For this exercise we took 7 crystals of space group R3 and calculated their minimum direct gap and effective electron mass with r2SCAN+rVV10, using VASP. The results are in the table. All structures had been relaxed with PBE before we ran the calculations described here. The mean atomic mass depended only on the formula, so it was not part of the calculated results.

| crystal | mean atomic mass (u) | minimum direct gap (eV) | electron mass (mₑ) |
|---|---|---|---|
| LuAlGa2Se6 | 81.5 | 0.689 | 0.078 |
| LaY2ScO6 | 45.8 | 4.914 | 0.740 |
| LuAlGa2S6 | 53.4 | 1.594 | 0.408 |
| LaScBi2O6 | 69.8 | 3.438 | 0.922 |
| Al2GaInSe6 | 71.2 | 0.627 | 0.066 |
| ScAlGa2O6 | 30.7 | 4.424 | 0.374 |
| Mg2GeSnO6 | 33.6 | 3.752 | 0.317 |

As a rule, a larger minimum direct gap went along with a lower mean atomic mass in this table. The rule was a tendency, and it had exceptions. Not all crystals followed this. Compared with Al2GaInSe6, LuAlGa2Se6 had a larger minimum direct gap, 0.689 eV against 0.627 eV, and still a higher mean atomic mass, 81.5 u against 71.2 u.

The 4 crystals that contain oxygen had a mean minimum direct gap of 4.132 eV. For the other crystals the mean was 0.970 eV. The minimum direct gap was largest for LaY2ScO6 at 4.914 eV and smallest for Al2GaInSe6 at 0.627 eV.